Calculated maximum zone-centre phonon frequency without LO shift, density and minimum optical phonon frequency for crystals that contain antimony

Entries: 12 crystals that contain antimony. For each, maximum zone-centre phonon frequency without LO shift, density and minimum optical phonon frequency as calculated with MACE-MPA-0 (MACE).

<table>
<tr><th>crystal</th><th>structure</th><th>max. phonon at Γ, no LO shift (cm⁻¹)</th><th>density (g/cm³)</th><th>min. optical phonon at Γ (cm⁻¹)</th></tr>
<tr><td>Ta3Sb2</td><td>R-3m</td><td>167.8</td><td>12.7</td><td>31.8</td></tr>
<tr><td>BaReBiSb</td><td>I4/mmm</td><td>135.5</td><td>9.1</td><td>-98.9</td></tr>
<tr><td>PbBiSbTe4</td><td>I-4m2</td><td>109.1</td><td>6.9</td><td>-113.2</td></tr>
<tr><td>PbSb2Te4</td><td>I-4m2</td><td>109.4</td><td>6.5</td><td>-104.1</td></tr>
<tr><td>CeTi2Ga2Sb</td><td>P4mm</td><td>218.8</td><td>6.4</td><td>53.4</td></tr>
<tr><td>Ga3SbN4</td><td>Cm</td><td>594.3</td><td>6.0</td><td>61.0</td></tr>
<tr><td>B3Sb2As</td><td>I-4m2</td><td>465.2</td><td>5.7</td><td>102.0</td></tr>
<tr><td>LiSbO2</td><td>R-3m</td><td>378.4</td><td>5.1</td><td>-196.7</td></tr>
<tr><td>NbAl2SbO8</td><td>Cm</td><td>910.2</td><td>4.5</td><td>109.8</td></tr>
<tr><td>Al2Ga2SbP3</td><td>Pm</td><td>414.8</td><td>3.7</td><td>70.0</td></tr>
<tr><td>RbLi2Sb</td><td>Heusler</td><td>221.7</td><td>3.7</td><td>93.0</td></tr>
<tr><td>Al12BiSb4AsP6</td><td>Cm</td><td>414.7</td><td>3.6</td><td>64.3</td></tr>
</table>

Where the maximum zone-centre phonon frequency without LO shift is higher, the minimum optical phonon frequency is mostly higher too. Ga3SbN4 and RbLi2Sb go against the trend. Maximum zone-centre phonon frequency without LO shift: 594.3 cm⁻¹ and 221.7 cm⁻¹. Minimum optical phonon frequency: 61.0 cm⁻¹ and 93.0 cm⁻¹, so the minimum optical phonon frequency of Ga3SbN4 is lower.

3 crystals contain aluminium. Their mean maximum zone-centre phonon frequency without LO shift is 579.9 cm⁻¹, against 266.7 cm⁻¹ for the rest. Of all entries, NbAl2SbO8 has the highest maximum zone-centre phonon frequency without LO shift and PbBiSbTe4 the lowest (910.2 cm⁻¹ and 109.1 cm⁻¹).

Phonon table: frequencies listed as negative are imaginary. Any imaginary frequency means the structure is unstable in this form.